## Table: minimum direct gap, maximum zone-centre phonon frequency without LO shift, minimum optical phonon frequency and mean nearest-neighbour distance for crystals that contain aluminium

Here we have 7 crystals that contain aluminium. For each one the table gives the minimum direct gap, maximum zone-centre phonon frequency without LO shift, minimum optical phonon frequency and mean nearest-neighbour distance. These are calculated values, from optB88-vdW runs in SIESTA.

| crystal | minimum direct gap (eV) | max. phonon at Γ, no LO shift (cm⁻¹) | min. optical phonon at Γ (cm⁻¹) | mean nearest-neighbour distance (Å) |
|---|---|---|---|---|
| Al3BiSb2 (I-4m2) | 0.62 | 319 | 48.0 | 2.7310 |
| Al3Sb2As (I-4m2) | 0.96 | 347 | 64.6 | 2.6206 |
| Al4As3P (Amm2) | 1.61 | 392 | 71.7 | 2.4515 |
| YScAlN3 (P3m1) | 1.58 | 654 | 142.5 | 2.2337 |
| GaAlN2 (P3m1) | 2.75 | 691 | 184.5 | 1.9282 |
| AlBP2 (R3m) | 1.49 | 693 | 137.9 | 2.1126 |
| YAlN2 (P3m1) | 2.61 | 737 | 58.4 | 2.0218 |

Which crystal has the largest minimum direct gap? It is GaAlN2, at 2.75 eV. The smallest belongs to Al3BiSb2, at 0.62 eV. Now compare mean nearest-neighbour distance and minimum direct gap. Crystals with a larger mean nearest-neighbour distance mostly have a smaller minimum direct gap. This is a tendency, not a strict rule. The trend does not hold for every pair. Compare Al4As3P with AlBP2. The mean nearest-neighbour distance of Al4As3P is 2.4515 Å, that of AlBP2 is 2.1126 Å. But the minimum direct gap of Al4As3P is larger, at 1.61 eV against 1.49 eV. The mean minimum direct gap is 2.31 eV for the 3 crystals that contain nitrogen. It is 1.17 eV for the others in the table.